Calculations with r2SCAN in the unnamed plane-wave code have now been completed for 12 crystals of space group Pm-3m, and the table presents the resulting density and mean nearest-neighbour distance.

| crystal | density (g/cm³) | mean nearest-neighbour distance (Å) |
|---|---|---|
| Mg4Te3Se | 4.65 | 2.92 |
| Al8CoNi3 | 4.19 | 2.43 |
| Hf3NbC4 | 11.57 | 2.30 |
| ZrNb3N4 | 8.00 | 2.23 |
| Zr3NbC4 | 6.86 | 2.32 |
| Ca3SnN | 3.60 | 2.65 |
| Ti3NbC4 | 5.66 | 2.19 |
| Cr3CuN | 7.31 | 2.03 |
| K4I3Cl | 2.84 | 3.47 |
| CdHg3O4 | 11.52 | 2.41 |
| CsRb3F4 | 4.07 | 2.87 |
| Hf4BN3 | 13.16 | 2.30 |

At the upper end of the range, K4I3Cl reaches a mean nearest-neighbour distance of 3.47 Å. At the lower end stands Cr3CuN, with 2.03 Å. Where the density is higher, the mean nearest-neighbour distance is usually smaller. CdHg3O4 and Ti3NbC4 form an exception: the higher density belongs to CdHg3O4 (11.52 g/cm³, compared with 5.66 g/cm³), whereas its mean nearest-neighbour distance (2.41 Å) is larger than that of Ti3NbC4 (2.19 Å). In the series Ti3NbC4 2.19 Å, Zr3NbC4 2.32 Å, Hf3NbC4 2.30 Å, only one element changes, moving down a single group of the periodic table, yet the mean nearest-neighbour distance does not change in one direction throughout.